Work function and density of states near the Fermi level of films that contain nickel

GPAW calculations at the LDA level were carried out for 9 films that contain nickel, and the resulting work function and density of states near the Fermi level are tabulated below. Prior to these calculations, all structures were relaxed using r2SCAN.

```
crystal	crystal structure	film	work function (eV)	DOS within 0.2 eV of the Fermi level (states/eV per atom)
NiIrSiGe(110)	Pmm2	9.1 Å	5.07	0.38
NiGe(010)	Pnma	6.9 Å	4.85	0.50
NiSi(001)	P2_13	11.2 Å	4.92	0.34
YNiC2(010)	Amm2	9.0 Å	4.51	0.42
MgGaNi2(110)	Heusler	8.3 Å	4.48	0.49
NiPdSi2(110)	Pmm2	9.1 Å	4.99	0.26
HfNiGe2(100)	Pmn2_1	5.8 Å	4.44	0.49
NiAs2(100)	Pnnm	7.1 Å	5.08	0.51
GaNiIrBi(100)	Pmn2_1	7.8 Å	4.55	0.56
```

The highest density of states near the Fermi level in the table is found for GaNiIrBi(100) (0.56 states/eV per atom), the lowest for NiPdSi2(110) (0.26 states/eV per atom). The values in the table give no indication of a clear link between the density of states near the Fermi level and the work function. When the 3 crystals that contain silicon are taken separately, their mean density of states near the Fermi level is 0.33 states/eV per atom, against 0.49 states/eV per atom for all others.